Here are 11 crystals of three elements. Their effective hole mass and minimum direct gap were calculated with r2SCAN+D3(BJ) in VASP. The mean atomic mass column is taken from the formula, not calculated.

| crystal | structure | hole mass (mₑ) | minimum direct gap (eV) | mean atomic mass (u) |
|---|---|---|---|---|
| Mg3H4O5 | P-3m1 | 1.3 | 4.906 | 13 |
| AlGaO3 | R3m | 0.9 | 2.710 | 29 |
| Ba2PbO4 | Pbam | 1.8 | 2.055 | 78 |
| TiPbBr6 | P312 | 1.5 | 1.676 | 92 |
| WMo2Se6 | Cm | 0.9 | 1.568 | 94 |
| Ga8Se7S | Pm | 0.3 | 1.459 | 71 |
| MoTeSe | Pnma | 1.2 | 1.153 | 101 |
| CdSnS2 | R3m | 0.9 | 1.022 | 74 |
| HfTiS4 | C2/c | 0.6 | 0.851 | 59 |
| AsPTe3 | C2/m | 0.1 | 0.631 | 98 |
| BiSbTe3 | P2/m | 0.1 | 0.475 | 143 |

Where the minimum direct gap is larger, the effective hole mass is mostly larger as well. An exception: Mg3H4O5 has a larger minimum direct gap than Ba2PbO4 (4.906 eV, 2.055 eV), and still its effective hole mass is smaller (1.3 mₑ, 1.8 mₑ). The largest minimum direct gap belongs to Mg3H4O5 (4.906 eV) and the smallest to BiSbTe3 (0.475 eV). Split the table: the 3 crystals that contain oxygen average 3.224 eV in minimum direct gap, the others 1.104 eV.